# Maximum zone-centre phonon frequency without LO shift, minimum optical phonon frequency and band gap for a set of elemental crystals

Listed below are the maximum zone-centre phonon frequency without LO shift, minimum optical phonon frequency and band gap of 8 elemental crystals. None of the values is taken from experiment: each was calculated with LDA, with CP2K used for the runs.

| crystal | structure | max. phonon at Γ, no LO shift (cm⁻¹) | min. optical phonon at Γ (cm⁻¹) | band gap (eV) |
|---|---|---|---|---|
| Ti | hcp | 209.7 | 100.80 | 0.0 |
| Zr | hcp | 168.7 | 49.07 | 0.0 |
| Ge | Ia-3 | 251.9 | 81.34 | 0.0 |
| Cu | hcp | 262.0 | 108.33 | 0.0 |
| Si | Cmcm | 538.6 | 55.16 | 0.4 |
| B | R-3m | 1198.5 | 498.38 | 1.4 |
| C | Ia-3 | 1354.4 | 775.60 | 2.5 |
| C | Cmcm | 1369.9 | 235.87 | 2.9 |

If the crystals are compared pairwise, the one with the larger band gap mostly also has the higher maximum zone-centre phonon frequency without LO shift.